# Crystals that contain niobium: mean nearest-neighbour distance, Young's modulus and transverse speed of sound

Each row is one of 13 crystals that contain niobium. The columns give the mean nearest-neighbour distance, Young's modulus and transverse speed of sound. These are calculated values (MACE-MPA-0, MACE 0.3.16). Keep in mind that some of these crystals exist only on paper. Calculations like these cannot tell whether all of them can be made.

```
crystal,structure,mean nearest-neighbour distance (Å),Young's modulus (GPa),transverse speed of sound (km/s)
ZrNb3O8,Pmmm,2.055,180,3.47
Ta2NbSi6,C222,2.588,383,4.41
NbCrMo2N4,P-6m2,2.151,457,4.61
Ta5Nb,P-3m1,2.864,90,1.45
Ta3NbP4,C2,2.505,317,3.53
TaNb2CN2,P-3m1,2.193,239,2.92
Zr2TiNb2N5,R-3m,2.223,292,3.90
Nb2W3,Fmmm,2.767,279,2.68
HfNbC2,P4/mmm,2.282,485,4.39
CaNb2PbO6,P4/mmm,2.187,138,2.79
NbMoN2,Pmma,2.201,421,4.32
NbWMo2,P2/m,2.754,294,3.04
Ta4NbCr3C4,Pm,2.054,244,2.85
```

The mean nearest-neighbour distance is largest for Ta5Nb (2.864 Å) and smallest for Ta4NbCr3C4 (2.054 Å). Knowing the transverse speed of sound of a crystal in this table does not help you guess its mean nearest-neighbour distance. The transverse speed of sound of ZrNb3O8 is 3.47 km/s. That of Ta3NbP4 is 3.53 km/s, almost the same. Still, their mean nearest-neighbour distance values differ clearly: 2.055 Å and 2.505 Å.